To get a feel for how such data can be read, we start from a table of 16 crystals of space group P6_3/mcm. Their elastic constant C33 and shear modulus were calculated with PET-OMat-S in UPET.

| crystal | C33 (GPa) | shear modulus (GPa) |
|---|---|---|
| Ta5C6 | 421.8 | 144.0 |
| Zr3W2Si3 | 384.1 | 88.2 |
| Nb5C6 | 369.2 | 124.0 |
| W5Ge3 | 361.1 | 59.1 |
| Ti2Nb3Ge3 | 321.1 | 37.2 |
| Hf3Ga3Mo2 | 279.4 | 70.4 |
| Ti2V3Ge3 | 260.0 | 68.0 |
| Hf3Ti2Ge3 | 255.4 | 76.9 |
| Zr3Ti2Ge3 | 232.6 | 72.5 |
| Zr5AuSn3 | 181.3 | 58.0 |
| Ta5P6 | 138.3 | 61.4 |
| Mn5Ga3 | 136.0 | 40.8 |
| Mn5Sn3 | 126.3 | 29.8 |
| Lu5Sn3 | 120.0 | 48.1 |
| La5Pb3Br | 54.2 | 25.5 |
| La5Sn3 | 49.7 | 22.6 |

- Reading down the column, we find that the elastic constant C33 is highest for Ta5C6, at 421.8 GPa, and lowest for La5Sn3, at 49.7 GPa.
- There is a clear trend between the shear modulus and the elastic constant C33. On the whole, the crystals with a higher shear modulus also show a higher elastic constant C33.
- The comparison of Ta5P6 with Ti2Nb3Ge3 goes against the trend. Although Ta5P6 has the higher shear modulus of the two, 61.4 GPa rather than 37.2 GPa, its elastic constant C33 is lower: 138.3 GPa against 321.1 GPa.